## The formation energy and maximum zone-centre phonon frequency without LO shift of crystals that contain tin

For this report, the formation energy and maximum zone-centre phonon frequency without LO shift of 15 crystals that contain tin were calculated with MACE-MPA-0 using MACE 0.3.16, and the results are collected in the following table.

```
crystal	structure	formation energy (eV/atom)	max. phonon at Γ, no LO shift (cm⁻¹)
LiSnH3	P4mm	0.1809	1296.7
KSn2BiO6	Fm-3m	-1.5337	820.3
NbSiSnC	P3m1	0.4058	738.1
CaSn2PbO6	I-42m	-1.9432	689.0
RuSnPb2O6	C2/m	-1.2891	602.0
MgCd2SnO4	P4mm	-1.4070	583.2
Cd2SnO4	Pbam	-1.4781	573.1
Sr2NbSnO6	I4/m	-2.6151	522.2
Sn4Se3S5	Cm	-0.3774	289.9
GeSnBi2Sb2S8	P2	-0.2210	285.0
ZrNi2Sn	P6_3/mmc	-0.5553	229.9
NiCu2Sn	Ama2	-0.0603	207.7
K2HgSnCl6	P4/mmm	-1.3542	207.6
Cu4SnAs	P4mm	0.0269	193.9
InNi4Sn2Sb	I4/mmm	0.0908	177.1
```

Comparing the formation energy with the maximum zone-centre phonon frequency without LO shift, no clear relation between the two can be seen for these crystals. Of all the crystals in the table, LiSnH3 has the highest maximum zone-centre phonon frequency without LO shift at 1296.7 cm⁻¹, while InNi4Sn2Sb has the lowest maximum zone-centre phonon frequency without LO shift at 177.1 cm⁻¹. A mean maximum zone-centre phonon frequency without LO shift of 204.9 cm⁻¹ is found for the 3 crystals that contain nickel, against 566.8 cm⁻¹ for all the others.